Calculations with rVV10 in VASP supplied the band gap and volume per atom shown for the 8 crystals of space group C2/m in this table.

```
crystal   band gap (eV)  volume per atom (Å³)
GePb3Se4            0.0                 31.13
VMoS4               0.0                 17.98
Ag                  0.0                 18.14
CoH2O2              0.3                  8.11
CrPS4               0.6                 20.45
PS2                 0.8                 20.96
NiH2O2              1.1                  7.86
CdNiCl4             1.3                 22.44
```

Within this table there is no discernible connection between the band gap and the volume per atom.